Electron affinity and minimum direct gap for a set of films with (11-20) faces

This table gives calculated electron affinity and minimum direct gap for 11 films with (11-20) faces. The method is PBE+D3(BJ), and the calculations were done in CP2K. The structures come from an earlier relaxation with PBEsol.

```
crystal         crystal structure    film  electron affinity (eV)  minimum direct gap (eV)
Zn2SeS(11-20)                 R3m   7.8 Å                   3.615                      2.2
MgZnO2(11-20)                 R3m   9.7 Å                   3.710                      2.0
MgZn2O3(11-20)               P3m1   4.8 Å                   3.748                      2.0
AlBN2(11-20)                 P3m1   4.3 Å                   3.076                      1.9
Hg2TeSe(11-20)               P3m1   4.5 Å                   3.382                      1.8
MgZn3O4(11-20)                R3m   6.4 Å                   4.070                      1.7
GaAs(11-20)              wurtzite  12.0 Å                   3.680                      1.2
Zn3CdO4(11-20)               P3m1   6.6 Å                   4.778                      1.2
In2SbAs(11-20)               P3m1   8.9 Å                   3.906                      1.0
Cd2AsCl(11-20)                R3m   8.8 Å                   4.169                      0.9
In2AsN(11-20)                P3m1   7.7 Å                   4.490                      0.5
```

- The electron affinity is largest for Zn3CdO4(11-20), at 4.778 eV, and smallest for AlBN2(11-20), at 3.076 eV.
- Crystals with a larger minimum direct gap tend to have a smaller electron affinity.
- Not every crystal fits. MgZnO2(11-20) has the larger minimum direct gap (2.0 eV, against 1.8 eV for Hg2TeSe(11-20)) but the larger electron affinity (3.710 eV, against 3.382 eV).
- The tendency also fails for Zn2SeS(11-20) and AlBN2(11-20). With 2.2 eV against 1.9 eV, Zn2SeS(11-20) has the larger minimum direct gap, but its electron affinity is larger: 3.615 eV compared with 3.076 eV for AlBN2(11-20).